I calculated the minimum direct gaps of 9 crystals of three elements with mBJ, using VASP 6.6.1, and the values are collected below. The crystal structures had been relaxed with PBE before these calculations. Only the mean atomic mass is not a calculated quantity here, since it follows from the formula.

```
crystal	structure	mean atomic mass (u)	minimum direct gap (eV)
LuInO3	C2/m	68	4.65
SrHfO3	cubic perovskite	63	5.62
PbTiO3	Amm2	61	3.20
LuAgF4	R-3m	60	5.01
HfSiC2	P6_3mc	58	1.88
SrCuF3	P2/m	42	3.32
ZrSiO4	I-4m2	31	4.29
LiPS3	C2/m	27	2.93
Na2CO3	C2/m	18	7.55
```

The minimum direct gap ranges from 1.88 eV for HfSiC2 to 7.55 eV for Na2CO3. In this table I see no clear relation between the mean atomic mass and the minimum direct gap. For the 5 crystals that contain oxygen, the minimum direct gap averages 5.06 eV, while the others average 3.29 eV.